**Gap between filled and empty levels and maximum atomic spin moment for a set of antimony-doped crystals**

In this exercise we examine 6 antimony-doped crystals. The table reports their gap between filled and empty levels and maximum atomic spin moment, each calculated with PBE as implemented in VASP. It should be mentioned that the crystal structures had been relaxed with r2SCAN before these values were calculated.

\begin{tabular}{lrrrr}
\hline
crystal & crystal structure & defect & gap between filled and empty levels (eV) & max. spin moment of an atom (μB) \\
\hline
MgS & rock salt & Sb-doped, cell of 54 atoms & 0.00 & 0.243 \\
MgCd2Se3 & Cmc2\_1 & Sb-doped, cell of 24 atoms & 0.00 & 0.257 \\
TiZnO3 & R-3 & Sb-doped, cell of 40 atoms & 0.05 & 0.188 \\
ScTaSi2O8 & I-4m2 & Sb-doped, cell of 36 atoms & 0.13 & 0.187 \\
MgBe4Se4S & Imm2 & Sb-doped, cell of 50 atoms & 0.51 & 0.258 \\
Si3GeO8 & C2 & Sb-doped, cell of 48 atoms & 0.70 & 0.218 \\
\hline
\end{tabular}

No clear tendency links the gap between filled and empty levels with the maximum atomic spin moment in this set of crystals.